**Crystals of two elements: volume per atom and density**

The table lists the volume per atom and density of 10 crystals of two elements, calculated with PBE in VASP. The mean atomic mass is not a calculated result. It follows directly from the formula. Measured volumes are usually slightly smaller than those from PBE, so the calculated densities are slightly low.

<table>
<tr><th>crystal</th><th>structure</th><th>volume per atom (Å³)</th><th>mean atomic mass (u)</th><th>density (g/cm³)</th></tr>
<tr><td>Ba4Er</td><td>R3m</td><td>57.66</td><td>143.32</td><td>4.13</td></tr>
<tr><td>Ta2Tl</td><td>Pn-3m</td><td>34.00</td><td>188.76</td><td>9.22</td></tr>
<tr><td>Sr3Os</td><td>Cu3Au type</td><td>31.40</td><td>113.27</td><td>5.99</td></tr>
<tr><td>Bi3Br4</td><td>P6/mmm</td><td>30.64</td><td>135.22</td><td>7.33</td></tr>
<tr><td>GaSe4</td><td>Im-3m</td><td>24.03</td><td>77.12</td><td>5.33</td></tr>
<tr><td>Zr5N</td><td>Cmmm</td><td>22.73</td><td>78.35</td><td>5.72</td></tr>
<tr><td>PtGe</td><td>P2_12_12_1</td><td>16.87</td><td>133.86</td><td>13.18</td></tr>
<tr><td>ZrF</td><td>wurtzite</td><td>16.09</td><td>55.11</td><td>5.69</td></tr>
<tr><td>Be2S3</td><td>C2</td><td>16.01</td><td>22.84</td><td>2.37</td></tr>
<tr><td>PtF2</td><td>P4/mmm</td><td>15.52</td><td>77.69</td><td>8.31</td></tr>
</table>

There is a tendency for the mean atomic mass to be higher when the volume per atom is larger. GaSe4 and PtGe go against this tendency. GaSe4 has the larger volume per atom (24.03 Å³ against 16.87 Å³), yet its mean atomic mass is lower: 77.12 u against 133.86 u. The volume per atom is largest for Ba4Er, at 57.66 Å³, and smallest for PtF2, at 15.52 Å³.